Using the chgnet package at the CHGNet 0.3.0 level, I obtained the distance to the site's neighbours and change in volume per atom for 8 point defects in crystals that contain silicon, as tabulated below.

```
crystal   crystal structure                                          defect  mean distance to neighbours (Å)  change in volume (%)
MoSiC2               P6_3mc                                           25% P                             2.23                13.454
TiSiO4                   C2  25% N, +0.5% biaxial strain in the (110) plane                             1.79                 3.293
Co3RuSi4                 R3                      Pt-doped, cell of 32 atoms                             2.68                 2.260
Si2GeN4              P2_1/m                                         12.5% C                             1.79                 1.818
Si2N2O               Cmc2_1                       F-doped, cell of 30 atoms                             1.76                 1.325
FeCo2Si             Heusler                      Cu-doped, cell of 32 atoms                             2.50                 0.224
SiC                  P6_3mc                                         12.5% N                             1.96                 0.106
Si5Ge2Sn                R3m                      Ga-doped, cell of 32 atoms                             2.43                -1.345
```

Pt-doped Co3RuSi4 shows the largest distance to the site's neighbours in the table, 2.68 Å, while F-doped Si2N2O shows the smallest, 1.76 Å. The change in volume per atom does not follow the distance to the site's neighbours in any clear way here.